**Calculated distance to the site's neighbours, maximum gap near the Fermi level and change in volume per atom of point defects in crystals that contain magnesium**

Calculated values of distance to the site's neighbours, maximum gap near the Fermi level and change in volume per atom are given below for 8 point defects in crystals that contain magnesium. All calculations used r2SCAN and were run in the unnamed plane-wave code.

```json
[
  {"crystal": "Ba2MgAs2", "crystal structure": "Cmc2_1", "defect": "Sr-doped, cell of 30 atoms", "mean distance to neighbours (Å)": 3.281, "max. gap near the Fermi level (eV)": 1.23, "change in volume (%)": -1.014},
  {"crystal": "MgZn4Te2Se3", "crystal structure": "Cm", "defect": "11.1% As", "mean distance to neighbours (Å)": 2.401, "max. gap near the Fermi level (eV)": 1.77, "change in volume (%)": -0.222},
  {"crystal": "MgZnO2", "crystal structure": "Cmmm", "defect": "Ga-doped, +1.6% biaxial strain in the (001) plane, cell of 32 atoms", "mean distance to neighbours (Å)": 1.890, "max. gap near the Fermi level (eV)": 2.28, "change in volume (%)": 0.462},
  {"crystal": "Mg2ZnSe2S", "crystal structure": "Cmc2_1", "defect": "Cd-doped, cell of 48 atoms", "mean distance to neighbours (Å)": 2.579, "max. gap near the Fermi level (eV)": 3.07, "change in volume (%)": 1.047},
  {"crystal": "MgMnCr4Se8", "crystal structure": "F-43m", "defect": "Cd-doped, cell of 28 atoms", "mean distance to neighbours (Å)": 2.752, "max. gap near the Fermi level (eV)": 0.44, "change in volume (%)": 1.836},
  {"crystal": "Mg3ZnO4", "crystal structure": "Pm-3m", "defect": "Ga-doped, cell of 32 atoms", "mean distance to neighbours (Å)": 2.128, "max. gap near the Fermi level (eV)": 2.47, "change in volume (%)": 2.021},
  {"crystal": "MgO", "crystal structure": "rock salt", "defect": "6.25% Nb", "mean distance to neighbours (Å)": 2.223, "max. gap near the Fermi level (eV)": 4.01, "change in volume (%)": 2.635},
  {"crystal": "Mg2SiO4", "crystal structure": "P-3m1", "defect": "25% In", "mean distance to neighbours (Å)": 2.027, "max. gap near the Fermi level (eV)": 4.26, "change in volume (%)": 4.030}
]
```

The data suggest that the change in volume per atom is generally larger for crystals with a larger maximum gap near the Fermi level. Compare MgZn4Te2Se3 with 11.1% As with Cd-doped MgMnCr4Se8: maximum gap near the Fermi level 1.77 eV against 0.44 eV, change in volume per atom -0.222 % against 1.836 %. Here the larger maximum gap near the Fermi level comes with a smaller change in volume per atom, contrary to the tendency. Of the crystals listed, Mg2SiO4 with 25% In has the largest change in volume per atom (4.030 %) and Sr-doped Ba2MgAs2 the smallest (-1.014 %).